**Table of density and lattice parameter a for crystals of space group P-43m that contain sulfur**

For 7 crystals of space group P-43m that contain sulfur, the density and lattice parameter a were calculated with MACE-MPA-0+D3(BJ), using MACE, and are given in the following table. Mean atomic masses are included for reference. They are fixed by the formula and are not calculated quantities.

| crystal | density (g/cm³) | a (Å) | mean atomic mass (u) |
|---|---|---|---|
| Cd4Te3S | 5.58 | 6.3606 | 108.1 |
| Zn4Te3S | 5.37 | 5.9346 | 84.5 |
| Cd4TeS3 | 5.08 | 6.0361 | 84.2 |
| Zn4TeS3 | 4.65 | 5.5767 | 60.7 |
| Zn3CdS4 | 4.36 | 5.5013 | 54.6 |
| NbCu3S4 | 4.29 | 5.4222 | 51.5 |
| VCu3S4 | 4.07 | 5.3226 | 46.2 |

With respect to the lattice parameter a, the extremes are Cd4Te3S at 6.3606 Å and VCu3S4 at 5.3226 Å. A higher density goes, as a rule, with a larger lattice parameter a. An exception is Zn4Te3S compared with Cd4TeS3. Although Zn4Te3S has the higher density, 5.37 g/cm³ against 5.08 g/cm³, its lattice parameter a of 5.9346 Å is smaller than the 6.0361 Å of Cd4TeS3. Of the crystals listed, 4 contain tellurium. Their mean lattice parameter a is 5.9770 Å, while that of the others is 5.4154 Å.